**Calculated volume per atom and band gap of crystals that contain zinc**

Calculations with r2SCAN in VASP give the volume per atom and band gap of the 6 crystals that contain zinc listed below. Mean atomic masses are given by the formula of each crystal and are not results of the calculations.

| crystal | volume per atom (Å³) | band gap (eV) | mean atomic mass (u) |
|---|---|---|---|
| Ti4ZnPbC2 (P-6m2) | 14.66 | 0.000 | 61.0 |
| HfZn3 (I4/mmm) | 15.90 | 0.000 | 93.7 |
| Mg3ZnS4 (Pm-3m) | 17.19 | 0.602 | 33.3 |
| Y4Zn2CuIr (R-3m) | 21.37 | 0.000 | 92.8 |
| Zn2AlCuTe4 (Aem2) | 28.02 | 1.363 | 91.5 |
| Zn2CdTe2Se (P3m1) | 28.66 | 0.622 | 96.2 |

As a rule, though not without exceptions, a larger volume per atom goes with a larger band gap in this table. The tendency does not hold for Y4Zn2CuIr and Mg3ZnS4. The volume per atom of Y4Zn2CuIr is larger (21.37 Å³ against 17.19 Å³), but its band gap is smaller (0.000 eV against 0.602 eV).

Not all of these crystals are necessarily accessible. Calculations like these cannot decide that, and some structures exist only on paper.